**Calculated degree of spin polarisation near the Fermi level and maximum atomic spin moment for crystals that contain vanadium**

I calculated the degree of spin polarisation near the Fermi level and maximum atomic spin moment of 7 crystals that contain vanadium with PBEsol, using CP2K, and the table lists the results. The structures used here had been relaxed beforehand with PBE, not with the method of the calculations themselves. Of the quantities listed, only the mean atomic mass is not a calculated value, because it is given by the formula.

\begin{tabular}{lrrrr}
\hline
crystal & structure & degree of spin polarisation (\%) & mean atomic mass (u) & max. spin moment of an atom (μB) \\
\hline
Cs2VTlF6 & Fm-3m & 100 & 64 & 2.1 \\
HfV2O6 & P-3m1 & 100 & 42 & 1.3 \\
LaV2AgO6 & P4/mmm & 59 & 44 & 1.0 \\
YScV2O6 & P-3m1 & 52 & 33 & 1.7 \\
La2VNiO6 & P4/mmm & 51 & 48 & 1.3 \\
HfVH3 & Cmcm & 23 & 46 & 0.7 \\
ZrVH3 & Cmcm & 22 & 29 & 0.7 \\
\hline
\end{tabular}

On the whole, the maximum atomic spin moment is larger where the degree of spin polarisation near the Fermi level is higher. Compare HfV2O6 and YScV2O6. Although the degree of spin polarisation near the Fermi level of HfV2O6 (100 %) is higher than that of YScV2O6 (52 %), the maximum atomic spin moment of HfV2O6 (1.3 μB) is smaller than that of YScV2O6 (1.7 μB).